Computed formation energy and volume per atom of selected crystals that contain bismuth

The formation energy and volume per atom of 11 crystals that contain bismuth are given in the table below. None of these values is measured: each was calculated with SevenNet-0 in SevenNet 0.13.0.

| crystal | structure | formation energy (eV/atom) | volume per atom (Å³) |
|---|---|---|---|
| SrCaMn2Bi4 | P4mm | -0.280 | 29.0 |
| Ce2BiO2 | I4/mmm | -2.632 | 21.3 |
| SrYbMg4Bi4 | C2/m | -0.550 | 31.8 |
| KSrTiBiO6 | F-43m | -2.111 | 13.7 |
| AlBiO3 | C2/m | -1.973 | 13.0 |
| NaPb2BiO6 | P4mm | -1.029 | 16.6 |
| CaBi2 | Cmcm | -0.558 | 31.6 |
| Ba2TaBiO6 | P4/mmm | -2.438 | 16.3 |
| Bi2Sb2Te3Se3 | Pm | -0.275 | 32.9 |
| Ba2BiSbO6 | R-3 | -2.091 | 16.3 |
| YBi2 | Cmce | -0.598 | 30.7 |

Bi2Sb2Te3Se3 comes out with the highest formation energy in the table, -0.275 eV/atom, whilst Ce2BiO2 has the lowest formation energy, -2.632 eV/atom. There is a general tendency for the volume per atom to be larger where the formation energy is higher. AlBiO3 and Ce2BiO2 are a case where the tendency fails, since AlBiO3 has the higher formation energy (-1.973 eV/atom compared with -2.632 eV/atom) but a volume per atom that is smaller (13.0 Å³ compared with 21.3 Å³). Taking the 6 crystals that contain oxygen on their own gives a mean formation energy of -2.046 eV/atom, while the rest of the table averages -0.452 eV/atom. These results do not show whether all of the crystals can be made in practice, and some of them have only been proposed on paper.